Crystals of two elements: density and volume per atom

We ran vdW-DF-C09 calculations in SIESTA for 11 crystals of two elements. The table shows the resulting density and volume per atom. The mean atomic mass follows directly from each formula.

```
crystal               density (g/cm³)  volume per atom (Å³)  mean atomic mass (u)
K2S (antifluorite)              1.860                32.806                    37
Cu2O (Pn-3m)                    6.210                12.753                    48
MnBr2 (C2/m)                    4.728                25.143                    72
FeBr2 (rutile)                  5.164                23.115                    72
TiRh (CsCl type)                8.577                14.595                    75
HfS2 (P6_3/mmc)                 6.361                21.112                    81
CuRu (Cmmm)                    10.616                12.874                    82
SiTe2 (CdI2 type)               5.665                27.677                    94
Au2S3 (Fdd2)                    8.132                20.017                    98
Ga2Te3 (R-3m)                   6.463                26.835                   104
Hf2Ni (antifluorite)           11.995                19.181                   139
```

On the whole, the density is higher in crystals whose mean atomic mass is higher. SiTe2 and TiRh go against this tendency. SiTe2 has the higher mean atomic mass (94 u against 75 u), but its density is lower (5.665 g/cm³ against 8.577 g/cm³). The atoms of SiTe2 are heavier than those of TiRh. Even so, SiTe2 is less dense. Each atom of SiTe2 takes up 27.677 Å³, while each atom of TiRh takes up 14.595 Å³. The larger volume per atom fully accounts for the lower density. The mean atomic mass of HfS2 (81 u) is close to that of CuRu (82 u). The density, however, is 6.361 g/cm³ for HfS2 and 10.616 g/cm³ for CuRu.